# Minimum direct gaps in a set of crystals that contain beryllium

What follows is a table of minimum direct gaps for 11 crystals that contain beryllium, computed with LDA in GPAW 26.7.0. For the structures themselves, a prior relaxation with PBEsol was used. The column for mean atomic mass doesn't depend on the calculations at all, only on the formula.

```
crystal             minimum direct gap (eV)  mean atomic mass (u)
BeCd2HgSe4 (Pmm2)                       0.3                  93.8
NaBeSb (P6_3/mmc)                       1.7                  51.3
CaBe2N2 (I4/mcm)                        2.5                  17.2
ZnBeS2 (P3m1)                           3.1                  34.6
ZnBeS2 (R3m)                            3.1                  34.6
BeTe (zinc blende)                      3.7                  68.3
BeSe (zinc blende)                      4.2                  44.0
ZnBe2H6 (C222)                          5.3                   9.9
KBe2BO3F2 (R32)                         6.0                  17.1
BeCl2 (P3_121)                          6.3                  26.6
BeH2 (P3_121)                           7.0                   3.7
```

For BeCd2HgSe4 the minimum direct gap is 0.3 eV, the smallest in the set, whereas BeH2 reaches 7.0 eV, the largest. In general, a larger minimum direct gap goes with a lower mean atomic mass in this table.

Not every crystal follows the trend. For BeSe the minimum direct gap is 4.2 eV, larger than the 2.5 eV of CaBe2N2, and still its mean atomic mass (44.0 u) is higher than that of CaBe2N2 (17.2 u). The same thing happens with BeCl2 and ZnBe2H6. Although BeCl2 has a larger minimum direct gap (6.3 eV vs. 5.3 eV), its mean atomic mass is higher, with 26.6 u for BeCl2 against 9.9 u for ZnBe2H6.